## Density of states near the Fermi level, degree of spin polarisation near the Fermi level and net spin moment per atom of crystals that contain oxygen

Table 1 gives calculated values of density of states near the Fermi level, degree of spin polarisation near the Fermi level and net spin moment per atom for 12 crystals that contain oxygen. The calculations used PBE+rVV10L and were run in VASP. All calculations start from structures that had been relaxed with PBEsol. The mean atomic mass requires no calculation beyond the formula of each crystal.

```
crystal	DOS within 0.2 eV of the Fermi level (states/eV per atom)	degree of spin polarisation (%)	mean atomic mass (u)	net moment per atom (μB)
HfTi2PbO6 (P4/mmm)	0.662	19	58	0.1
NbVO4 (Cmmm)	0.543	82	35	0.3
RuPbO3 (cubic perovskite)	0.533	8	71	0.3
TiTaO4 (Cmmm)	0.515	50	49	0.1
ZrTi2PbO6 (P4/mmm)	0.494	37	49	0.1
TiVO4 (Cmmm)	0.473	99	27	0.2
SrRuO3 (I4/mcm)	0.464	27	47	0.4
SrRuO3 (cubic perovskite)	0.460	1	47	0.4
SrRuO3 (Imma)	0.415	38	47	0.4
MoO2 (P4_2/mnm)	0.384	45	43	0.7
VWO5 (Amm2)	0.349	69	45	0.1
Sr2ZrRuO6 (P4/mmm)	0.283	25	46	0.2
```

- In most cases, a higher degree of spin polarisation near the Fermi level goes with a lower mean atomic mass.
- The trend does not hold for TiTaO4 relative to Sr2ZrRuO6. The degree of spin polarisation near the Fermi level is higher for TiTaO4 (50 %) than for Sr2ZrRuO6 (25 %). The mean atomic mass of TiTaO4 (49 u) is nonetheless higher than that of Sr2ZrRuO6 (46 u).
- Across the table, the degree of spin polarisation near the Fermi level is highest for TiVO4 and lowest for SrRuO3 (cubic perovskite). The two values are 99 % and 1 %.